Here we look at 9 films that contain tin. Their minimum direct gap and ionisation energy, as listed below, are results of calculations with WC, performed in SIESTA.

| crystal | crystal structure | film | minimum direct gap (eV) | ionisation energy (eV) |
|---|---|---|---|---|
| SnO2(001) | rutile | 6.4 Å | 0.56 | 6.86 |
| CdSn2Te3(10-10) | P-3m1 | 11.6 Å | 0.56 | 4.64 |
| ZnSnTeC(11-20) | R3m | 7.6 Å | 0.73 | 4.90 |
| MgSnN2(11-20) | P-6m2 | 3.7 Å | 0.78 | 4.65 |
| SnS(110) | Pnma | 7.5 Å | 1.07 | 5.11 |
| SnPbSeS(11-20) | R3m | 12.6 Å | 1.21 | 4.59 |
| SiGe2Sn(11-20) | R3m | 6.2 Å, H-capped | 1.50 | 4.68 |
| SnS2(110) | I-42d | 7.8 Å | 1.50 | 6.37 |
| Sr2SnO4(110) | Cmce | 7.8 Å | 2.47 | 4.87 |

Knowing the ionisation energy of a crystal in this table does not allow a reliable guess at its minimum direct gap.